9 crystals of two elements are listed below with their mean nearest-neighbour distance and Fermi velocity. All values were calculated with BLYP in SIESTA.

| crystal | structure | mean nearest-neighbour distance (Å) | mean Fermi velocity (×10⁵ m/s) |
|---|---|---|---|
| NiCu | P4/mmm | 2.5405 | 2.77 |
| AlCo3 | Immm | 2.4897 | 2.62 |
| TiAl | P4/mmm | 2.8540 | 3.60 |
| CoNi | NiAs type | 2.5085 | 3.06 |
| HfIr | P4/mmm | 2.8827 | 4.17 |
| BaLi | CsCl type | 3.7952 | 4.50 |
| TaIr3 | Cu3Au type | 2.8112 | 5.89 |
| CoRu | CsCl type | 2.5767 | 2.89 |
| TiAl3 | Imm2 | 2.8355 | 4.88 |

Where the mean nearest-neighbour distance is larger, the Fermi velocity is usually higher too. HfIr has a larger mean nearest-neighbour distance than TaIr3 (2.8827 Å against 2.8112 Å). Its Fermi velocity is nevertheless lower: 4.17 ×10⁵ m/s against 5.89 ×10⁵ m/s.